**Calculated maximum atomic spin moments of crystals that contain cobalt**

The entries in the table are the maximum atomic spin moments of 8 crystals that contain cobalt, computed with r2SCAN in the unnamed code. The atomic positions and cell shapes had already been relaxed with PBEsol before the present calculations. No calculation enters the mean atomic mass. It follows from the formula of each crystal.

```
crystal        structure  max. spin moment of an atom (μB)  mean atomic mass (u)
CoRu2Sn         P4_2/mmc                              2.43                  94.9
Fe6CoNi2Pd2Pt         Cm                              3.10                  76.6
Co9Pd5              P3m1                              2.11                  75.9
Fe5Co4Pt          P4/mmm                              3.14                  71.0
Co3Ni4Pd            P2/m                              2.03                  64.7
MnCo4Ni3           P-4m2                              3.30                  58.3
Fe2Co               Fmmm                              2.75                  56.9
MnCoB               Fmmm                              1.61                  41.6
```

For these crystals, the maximum atomic spin moment and the mean atomic mass appear to be unrelated.